## Volume per atom and longitudinal speed of sound for a set of crystals of four elements

This file holds volume per atom and longitudinal speed of sound for 7 crystals of four elements. The values come from SevenNet-0 calculations run in SevenNet 0.13.0.

```
crystal,volume per atom (Å³),longitudinal speed of sound (km/s)
Ti2Mo2SiC3 (P6_3/mmc),11.76,6.9
Ti2MnCdO6 (R3),11.73,6.4
LiFeSnO4 (I-4m2),11.66,5.6
HfCd2SnO6 (R3),13.02,5.6
Ga2Cu2Se3S (I4/mmm),18.23,4.6
MgZn2CdSe4 (Cm),26.00,4.0
NiCu2PbS4 (I-4),20.10,3.7
```

In most cases, the volume per atom is smaller where the longitudinal speed of sound is higher. This is a tendency, not a rule. Ti2Mo2SiC3 is an exception. Its longitudinal speed of sound is higher than that of LiFeSnO4 (6.9 km/s against 5.6 km/s). Yet its volume per atom is larger: 11.76 Å³ against 11.66 Å³. MgZn2CdSe4 has the largest volume per atom in the table, 26.00 Å³. LiFeSnO4 has the smallest volume per atom, 11.66 Å³. Of the crystals listed, 3 contain oxygen. On average their volume per atom is 12.14 Å³. The other crystals average 19.02 Å³.

Some of these crystals exist only on paper. The calculations do not show which ones can be made.